# Change in volume per atom and density of states near the Fermi level for a set of point defects in crystals that contain barium

The table lists the change in volume per atom and density of states near the Fermi level of 7 point defects in crystals that contain barium, as calculated with r2SCAN in VASP.

```
crystal   crystal structure                      defect  change in volume (%)  DOS within 0.4 eV of the Fermi level (states/eV per atom)
BaPd2As2             P4/mmm                      25% Sb                 4.308                                                       0.49
BaRh2           cubic Laves  La-doped, cell of 24 atoms                -0.696                                                       0.97
Ba2CoWO6              Fm-3m  Cr-doped, cell of 40 atoms                -0.337                                                       0.19
BaCu2As2             I4/mmm  Sn-doped, cell of 25 atoms                 1.431                                                       0.40
BaAl9Fe2             P6/mmm                      25% Au                 3.133                                                       0.33
BaPtSb                P-6m2  In-doped, cell of 24 atoms                 0.080                                                       0.56
BaBiO3                 C2/m                     16.7% C                 0.300                                                       0.35
```

The density of states near the Fermi level shows no clear dependence on the change in volume per atom among these crystals. The change in volume per atom ranges from -0.696 % for La-doped BaRh2 to 4.308 % for BaPd2As2 with 25% Sb.